We calculated the electron affinity, mean nearest-neighbour distance and minimum direct gap of 7 films that contain aluminium with PBE. The calculations were run in VASP 6.6.1. The results are in the table.

```
crystal             crystal structure    film  electron affinity (eV)  mean nearest-neighbour distance (Å)  minimum direct gap (eV)
AlGaB2N4(11-20)                  P3m1   5.8 Å                   3.065                                 1.56                     2.02
ScAlN2(010)                        Cm  10.1 Å                   1.970                                 1.91                     2.50
Al4AsP3(010)                       Cm   3.9 Å                   3.741                                 2.32                     2.28
AlGa2As3(010)                    Imm2   6.1 Å                   4.861                                 2.47                     0.81
Al3Ga2Sb5(010)                     Cm   4.4 Å                   3.779                                 2.64                     1.39
AlGa2Sb3(11-20)                  P3m1   8.8 Å                   3.907                                 2.68                     0.98
Al2Ga2InSb5(11-20)                R3m   8.9 Å                   3.937                                 2.70                     0.98
```

The electron affinity and the minimum direct gap tend to move in opposite directions. A crystal with a larger electron affinity usually has a smaller minimum direct gap. An exception is Al4AsP3(010). Its electron affinity is larger than that of AlGaB2N4(11-20), at 3.741 eV against 3.065 eV. Its minimum direct gap is larger, though, at 2.28 eV against 2.02 eV. ScAlN2(010) has the largest minimum direct gap in the table, at 2.50 eV. AlGa2As3(010) has the smallest minimum direct gap, at 0.81 eV.